# The change in volume per atom and distance to the site's neighbours of point defects in crystals that contain selenium

The unnamed code was used to compute the change in volume per atom and distance to the site's neighbours of 18 point defects in crystals that contain selenium with rVV10. The table collects the results.

| crystal | crystal structure | defect | change in volume (%) | mean distance to neighbours (Å) |
|---|---|---|---|---|
| Bi4Se3 | R-3m | Te-doped, cell of 28 atoms | 1.26 | 3.1051 |
| ZrTiSe4 | P2/m | Bi-doped, cell of 24 atoms | 1.23 | 3.0188 |
| Nb2Sn2SeS7 | P3m1 | Ga-doped, cell of 36 atoms | 1.36 | 2.6023 |
| WMoSe2S2 | Pm | N-doped, cell of 24 atoms | -1.05 | 2.0237 |
| ZrHfTe2Se2 | P2/m | S-doped, cell of 24 atoms | -1.30 | 2.5670 |
| PdSeS | P2_1/c | N-doped, cell of 24 atoms | -2.76 | 2.0153 |
| TiSe2 | CdI2 type | 11.1% Hf | 1.86 | 2.6709 |
| HfSnSe2S2 | P3m1 | Te-doped, cell of 24 atoms | 1.94 | 2.9050 |
| Se | P3_121 | 11.1% Cu | -8.68 | 2.4691 |
| Hf2TeSeS2 | P3m1 | 12.5% Sc | 0.09 | 2.5598 |
| Sc2GeTe2Se2 | R3m | Br-doped, cell of 28 atoms | 0.01 | 2.8106 |
| HgSe | P3_221 | Sn-doped, cell of 24 atoms | -0.26 | 2.9413 |
| WMo2Te4Se2 | P3m1 | S-doped, cell of 63 atoms | -0.61 | 2.4312 |
| TaSe2 | R3m | 6.25% P | -1.17 | 2.4713 |
| Cd2SeS | P4/nmm | As-doped, cell of 32 atoms | 0.86 | 2.8439 |
| Mo2Te3Se | P3m1 | Bi-doped, cell of 36 atoms | -0.08 | 2.9140 |
| WMo3Te7Se | P3m1 | 16.7% Bi | 3.68 | 3.1661 |
| Sb2TeSe2 | R3m | Bi-doped, cell of 35 atoms | 0.58 | 3.0127 |

There is a clear trend. A larger change in volume per atom tends to come with a larger distance to the site's neighbours. A few crystals may break it. The tendency does not hold for Ga-doped Nb2Sn2SeS7 and Sn-doped HgSe. With 1.36 % against -0.26 %, Ga-doped Nb2Sn2SeS7 has the larger change in volume per atom, but with 2.6023 Å against 2.9413 Å, its distance to the site's neighbours is smaller. Group the crystals by whether they contain sulfur. The 6 that do have a mean distance to the site's neighbours of 2.4917 Å. The others have 2.7982 Å. WMo3Te7Se with 16.7% Bi has the largest distance to the site's neighbours in the table, at 3.1661 Å. N-doped PdSeS has the smallest, at 2.0153 Å.